The table below lists the mean nearest-neighbour distance and minimum optical phonon frequency of 16 crystals that contain magnesium, all calculated with r2SCAN in VASP.

| crystal | mean nearest-neighbour distance (Å) | min. optical phonon at Γ (cm⁻¹) |
|---|---|---|
| Mg4PI5 (P-62m) | 2.6671 | -133.3 |
| MgTiO3 (R3m) | 1.8711 | -92.8 |
| MgCdSe2 (R3m) | 2.5927 | 45.2 |
| Mg3Te2Se (Imm2) | 2.6529 | 55.8 |
| Mg4PCl5 (P-62m) | 2.4919 | 73.6 |
| MgHgSb (half-Heusler) | 2.9662 | 86.2 |
| MgCdO2 (R3m) | 2.0216 | 87.8 |
| MgCd (Fd-3m) | 3.0166 | 94.5 |
| Lu2MgAl (Heusler) | 3.1022 | 101.7 |
| MgZrTlIr (F-43m) | 2.8751 | 116.0 |
| MgNi3C (Pm-3m) | 2.0492 | 133.1 |
| MgAl4PbO8 (F-43m) | 1.9660 | 151.5 |
| Mg2SnO4 (spinel) | 2.0019 | 156.5 |
| Mg2Pb (antifluorite) | 2.9547 | 176.3 |
| MgN2 (I4/mmm) | 1.5506 | 183.3 |
| MgAlAu (half-Heusler) | 2.6763 | 195.2 |

No clear trend links the mean nearest-neighbour distance to the minimum optical phonon frequency in this set of results. Looking at the minimum optical phonon frequency, the two ends of the range are MgAlAu at 195.2 cm⁻¹ and Mg4PI5 at -133.3 cm⁻¹. Following the usual convention, imaginary phonon frequencies are given in the table as negative numbers. A structure with such a frequency is not stable in this form.